## Computed work function and density of states near the Fermi level for sheets that contain sulfur

The following table presents calculated values of the work function and density of states near the Fermi level for 12 sheets that contain sulfur. The calculations were performed in GPAW 26.7.0 with local orbitals with LDA. The crystal structures used in these calculations had previously been relaxed with r2SCAN+D3(BJ).

| crystal | form | work function (eV) | DOS within 0.2 eV of the Fermi level (states/eV per atom) |
|---|---|---|---|
| VS2 | 2 layers | 5.779 | 0.76 |
| NbS2 | 4 layers | 5.633 | 0.63 |
| TaMoSe2S2 | 2 layers | 5.781 | 0.55 |
| ReWS4 | single layer | 4.487 | 0.55 |
| TaS2 | turned 180°, S over Ta | 5.336 | 0.55 |
| ReMoS4 | 2 layers | 4.689 | 0.51 |
| VWS4 | single layer | 6.140 | 0.48 |
| TaSnS4 | single layer | 5.768 | 0.43 |
| TiSnSe3S | 2 layers | 6.028 | 0.25 |
| TaNbPdS6 | 2 layers | 5.937 | 0.16 |
| HfTeS | single layer | 5.119 | 0.14 |
| HfTiSe2S2 | single layer | 5.775 | 0.14 |

The density of states near the Fermi level does not appear to follow the work function in any consistent way across this set of crystals. Although the work function of TaMoSe2S2 (5.781 eV) is close to that of HfTiSe2S2 (5.775 eV), the two differ markedly in density of states near the Fermi level, with 0.55 states/eV per atom and 0.14 states/eV per atom.